The numbers below are calculated, not measured: mean nearest-neighbour distance, density and formation energy for 7 crystals that contain niobium, obtained with PBEsol in VASP 6.6.1. The mean atomic mass column needs no calculation at all, since the formula fixes it.

| crystal | mean nearest-neighbour distance (Å) | mean atomic mass (u) | density (g/cm³) | formation energy (eV/atom) |
|---|---|---|---|---|
| TaNbCo6 (P4/mmm) | 2.534 | 78 | 11.305 | -0.2439 |
| TaNb2Co7Mo3 (R3m) | 2.466 | 82 | 10.746 | -0.1615 |
| Nb12BiSb3 (Fm-3) | 2.695 | 106 | 9.676 | -0.2662 |
| NbMoN2 (I4_1/amd) | 2.154 | 54 | 8.834 | -0.7439 |
| Nb2SnPb3O9 (P4mm) | 2.113 | 71 | 8.233 | -1.8905 |
| HfNb3O8 (Cmmm) | 2.034 | 49 | 6.824 | -2.8423 |
| TiNbSi4 (P2_1/m) | 2.496 | 42 | 4.901 | -0.5854 |

There is a general tendency for the density to be higher when the formation energy is higher, but it is a tendency, not a strict rule. TiNbSi4 and Nb2SnPb3O9 go against the trend. The formation energy is higher for TiNbSi4 (-0.5854 eV/atom versus -1.8905 eV/atom), but the density of TiNbSi4 (4.901 g/cm³) is lower than that of Nb2SnPb3O9 (8.233 g/cm³).